A table of elastic constant C13 and Young's modulus for crystals of space group P-6m2

This table covers 11 crystals of space group P-6m2. For each, it gives the elastic constant C13 and Young's modulus, calculated with MACE-MPA-0+D3(BJ) in MACE.

| crystal | C13 (GPa) | Young's modulus (GPa) |
|---|---|---|
| Y2GaInSe6 | 48 | 33 |
| In2SeS | 11 | 50 |
| MoTeSe | 19 | 67 |
| MoSnS4 | 8 | 76 |
| AlGaIn2S6 | 53 | 86 |
| WMoSe4 | 20 | 94 |
| WMoS4 | 16 | 105 |
| ScAlBi2O6 | 111 | 122 |
| Lu2GaInO6 | 123 | 175 |
| LuSc2AlO6 | 107 | 178 |
| Lu2ScAlO6 | 126 | 202 |

In most cases, a higher elastic constant C13 goes with a higher Young's modulus. An exception is Y2GaInSe6. Its elastic constant C13 of 48 GPa is higher than the 8 GPa of MoSnS4. Its Young's modulus of 33 GPa is lower than the 76 GPa of MoSnS4. AlGaIn2S6 and WMoS4 also break the trend. AlGaIn2S6 has the higher elastic constant C13 (53 GPa vs. 16 GPa), yet its Young's modulus is lower than that of WMoS4 (86 GPa vs. 105 GPa). The highest Young's modulus in the table belongs to Lu2ScAlO6 (202 GPa). The lowest Young's modulus belongs to Y2GaInSe6 (33 GPa). The results do not establish that all these crystals can be prepared. A number of them are known only in theory.